Data brief: band gap on the k-point mesh and maximum atomic spin moment of crystals of four elements

Below are band gap on the k-point mesh and maximum atomic spin moment of 11 crystals of four elements. None of the values is measured. They were computed in VASP with PBE+U. A gap below 0.1 eV counts as zero.

\begin{tabular}{lrr}
\hline
crystal & gap on the k-point mesh (eV) & max. spin moment of an atom (μB) \\
\hline
LiVSnO4 (Imma) & 2.03 & 1.89 \\
NaVSi2O6 (C2/c) & 2.30 & 1.89 \\
Na4VBiO6 (C2/c) & 0.55 & 1.79 \\
Cs2RbFeO3 (P2\_13) & 1.35 & 4.08 \\
CaV2B2O7 (R-3c) & 2.41 & 1.87 \\
Gd2Cu4Au2As5 (I4/mmm) & 0.00 & 6.91 \\
GdPdPtAs2 (P4/nmm) & 0.00 & 6.91 \\
RbCrSiO4 (Cc) & 1.93 & 2.86 \\
LaMnWO6 (Cc) & 1.50 & 3.85 \\
Na4Eu2SiAs4 (Cc) & 0.37 & 6.75 \\
KCoCuF5 (Imma) & 0.59 & 2.75 \\
\hline
\end{tabular}

Split the table by whether the crystals contain oxygen. The 7 that do average 1.72 eV in band gap on the k-point mesh. The rest average 0.24 eV. Sorting by maximum atomic spin moment roughly reverses the order by band gap on the k-point mesh. The crystals with a larger maximum atomic spin moment mostly show a smaller band gap on the k-point mesh. RbCrSiO4 and Na4VBiO6 form an exception. RbCrSiO4 has a larger maximum atomic spin moment (2.86 μB against 1.79 μB). Its band gap on the k-point mesh is larger all the same (1.93 eV against 0.55 eV).

Not all of these crystals are known to be makeable. The calculations do not settle this. Some exist only on paper.